Each row of the table is one of 8 films with (0001) faces, and the columns give the mean nearest-neighbour distance and density of states near the Fermi level. These values were obtained by calculation with PW91 in SIESTA 5.4.2.

```
crystal	crystal structure	film	mean nearest-neighbour distance (Å)	DOS within 0.2 eV of the Fermi level (states/eV per atom)
Ag(0001)	hcp	19.1 Å	2.9383	0.288
Pd(0001)	hcp	6.8 Å	2.7677	2.396
NiPtRe6(0001)	–	9 Å, Pt at the surface	2.6150	0.623
GaCu3(0001)	P6_3/mmc	8.5 Å	2.6013	0.365
Al3Ni2(0001)	P-3m1	14.7 Å	2.4469	0.260
CoNiRe6(0001)	–	9 Å, Co at the surface	2.5958	0.987
NiPdRe6(0001)	–	9 Å, Pd at the surface	2.6096	0.600
NiRe3(0001)	–	9 Å, Ni at the surface	2.5964	0.655
```

The largest mean nearest-neighbour distance belongs to Ag(0001) (2.9383 Å), the smallest to Al3Ni2(0001) (2.4469 Å). For mean nearest-neighbour distance and density of states near the Fermi level, this table shows no clear relation.